Calculations with AM05 in SIESTA gave the effective electron mass, band gap and effective hole mass of 6 crystals of space group Amm2, which are listed in the table. Before these calculations, all structures were relaxed with PBE. No calculation was needed for the mean atomic mass, which followed from the formula.

| crystal | electron mass (mₑ) | band gap (eV) | hole mass (mₑ) | mean atomic mass (u) |
|---|---|---|---|---|
| NbInGe2O6 | 0.81 | 2.192 | 0.985 | 45 |
| Ba2NbInO6 | 2.37 | 1.900 | 0.695 | 58 |
| NbInSn2O6 | 0.77 | 1.768 | 0.648 | 54 |
| Al2Ga2AsP3 | 0.30 | 1.367 | 0.238 | 45 |
| Al4AsP3 | 0.30 | 1.251 | 0.302 | 34 |
| Ga4AsP3 | 0.10 | 1.219 | 0.167 | 56 |

In most pairs of crystals, the one with the larger effective hole mass also had the larger band gap. An example that did not follow was Al4AsP3 against Al2Ga2AsP3. The effective hole mass was 0.302 mₑ for Al4AsP3 and 0.238 mₑ for Al2Ga2AsP3, yet the band gap of Al4AsP3 (1.251 eV) was smaller than that of Al2Ga2AsP3 (1.367 eV). The effective hole mass ranged from 0.167 mₑ for Ga4AsP3 to 0.985 mₑ for NbInGe2O6. Whether every crystal in this data set can be made was not shown by these calculations. Some are known only on paper.